### Calculated longitudinal speed of sound, transverse speed of sound, mean nearest-neighbour distance and elastic constant C11 across crystals with the rock-salt structure that contain antimony

Here we have 6 crystals with the rock-salt structure that contain antimony. Their longitudinal speed of sound, transverse speed of sound, mean nearest-neighbour distance and elastic constant C11 were computed with PBEsol, using VASP.

```
crystal  longitudinal speed of sound (km/s)  transverse speed of sound (km/s)  mean nearest-neighbour distance (Å)  C11 (GPa)
LaSb                                    3.9                               2.2                                 3.23        144
GdSb                                    3.7                               2.1                                 3.09        158
YSb                                     4.3                               2.4                                 3.06        163
ScSb                                    4.6                               2.6                                 2.90        169
GeSb                                    4.2                               2.3                                 2.87        174
ZrSb                                    4.6                               2.4                                 2.89        255
```

If you compare crystals two at a time, the one with the higher elastic constant C11 mostly has the smaller mean nearest-neighbour distance. The tendency does not hold for ZrSb and GeSb. The elastic constant C11 is 255 GPa for ZrSb and 174 GPa for GeSb, while the mean nearest-neighbour distance is 2.89 Å and 2.87 Å respectively, so the mean nearest-neighbour distance of ZrSb is larger.